We calculated the minimum direct gaps of 9 crystals that contain indium with DD-RSH-CAM, running the calculations in VASP. The table gathers the results. The structures used here were relaxed beforehand with HSE06, another method. One column needs no calculation at all: the mean atomic mass comes straight from the formula.

| crystal | mean atomic mass (u) | minimum direct gap (eV) |
|---|---|---|
| AgInTe2 (I-42d) | 119 | 1.09 |
| AlInAs2 (P3m1) | 73 | 1.27 |
| In2S3 (R-3c) | 65 | 1.69 |
| InCl (Cmcm) | 75 | 2.49 |
| In2O3 (R-3c) | 56 | 3.59 |
| InGaZnO4 (R3m) | 45 | 4.33 |
| Na2InH4IO4 (P4/nmm) | 30 | 6.22 |
| Na2InH4ClO4 (P4/nmm) | 22 | 7.67 |
| Na2InH4O4F (P4/nmm) | 21 | 8.54 |

There is a tendency here, though not a strict law. A higher mean atomic mass generally goes with a smaller minimum direct gap. The trend breaks for InCl and AlInAs2: InCl has a higher mean atomic mass (75 u, against 73 u for AlInAs2), but the minimum direct gap of InCl is larger, at 2.49 eV against 1.27 eV. If we take only the crystals that contain sodium, there are 3 of them, and their mean minimum direct gap is 7.48 eV. The remaining ones come to 2.41 eV. Scanning the minimum direct gap column, you will find the largest value for Na2InH4O4F, at 8.54 eV, and the smallest for AgInTe2, at 1.09 eV. These calculations do not settle whether all of the crystals can be made. Some of them have so far only been studied on paper.